For 7 sheets that contain antimony I have computed the ionisation energy and electron affinity with PBE+D3, using GPAW. The results are collected in the table below. I did not relax the structures with the method used for the properties but beforehand, with PBE.

| crystal | ionisation energy (eV) | electron affinity (eV) |
|---|---|---|
| BiSb5Te9 | 5.1 | 4.40 |
| BiSb3Te6 | 4.5 | 3.94 |
| Sb4SeS5 | 5.7 | 5.06 |
| BiSb5Se9 | 5.5 | 5.00 |
| Sb4Te5S | 4.8 | 4.00 |
| Sb2Te3 | 4.8 | 3.98 |
| Sb4Se5S | 5.2 | 4.70 |

A larger electron affinity goes, in most cases, with a higher ionisation energy. The 3 crystals that contain selenium have a mean electron affinity of 4.92 eV, the others one of 4.08 eV.